The table below lists the band gap, ionisation energy and electron affinity of 10 films that contain indium, as calculated with HSE06 in VASP 6.6.1. Before these calculations, the structures were relaxed with PBEsol.

```
crystal          crystal structure    film  band gap (eV)  ionisation energy (eV)  electron affinity (eV)
AlInO3(010)                     Cc  12.1 Å          3.723                     7.7                     4.0
InTlS2(11-20)                 R-3m   7.7 Å          1.751                     6.0                     4.2
Al2InAsP2(100)                Imm2   8.0 Å          2.024                     5.9                     3.9
CuInS2(110)                  I-42d   7.8 Å          1.763                     5.8                     4.0
AlGa2In2P5(010)               Imm2   7.9 Å          1.808                     5.7                     3.9
In3SbP2(11-20)                P3m1   6.5 Å          1.007                     5.4                     4.4
In3SbAs2(11-20)               P3m1   4.4 Å          1.979                     5.4                     3.4
InCuTe2(110)                 I-42d   4.4 Å          1.722                     5.3                     3.6
GaIn2As3(010)                 Imm2  12.6 Å          1.234                     5.2                     3.9
Al3InBi3As(010)                 Cm  11.1 Å          0.773                     4.7                     4.0
```

There is a tendency for band gap and ionisation energy to go together: a larger band gap generally comes with a higher ionisation energy. An exception is In3SbAs2(11-20): its band gap is larger than that of InTlS2(11-20) (1.979 eV against 1.751 eV), yet its ionisation energy is lower (5.4 eV against 6.0 eV).